Using ABINIT 10.8.3 with LDA, the band gaps were computed for 13 crystals of space group I4/mmm. The table below summarises the results. Relaxation of the crystal structures had been carried out beforehand with r2SCAN. The mean atomic mass given in the table was not a result of the calculations but followed from the chemical formula.

```
crystal        mean atomic mass (u)  band gap (eV)
Sn                              119            0.0
Cs2SnPbBr2Cl4                    89            1.0
Cs2BaSnBr2Cl4                    82            3.1
Hf2N2O                           80            1.8
HfF2                             72            0.0
Ba3In2O6                         67            0.9
HfH2                             60            0.0
Hf2Ti3N5                         57            0.0
BaO2                             56            2.1
Zr2N2O                           45            1.5
ZrAl3                            43            0.0
Si                               28            0.2
Ti2N2O                           28            0.6
```

Across these crystals, the mean atomic mass varied without any evident pattern with respect to the band gap. The series Ti2N2O 0.6 eV, Zr2N2O 1.5 eV, Hf2N2O 1.8 eV differed only in one element, taken from successive rows of the same group, and showed a rise in band gap at each step.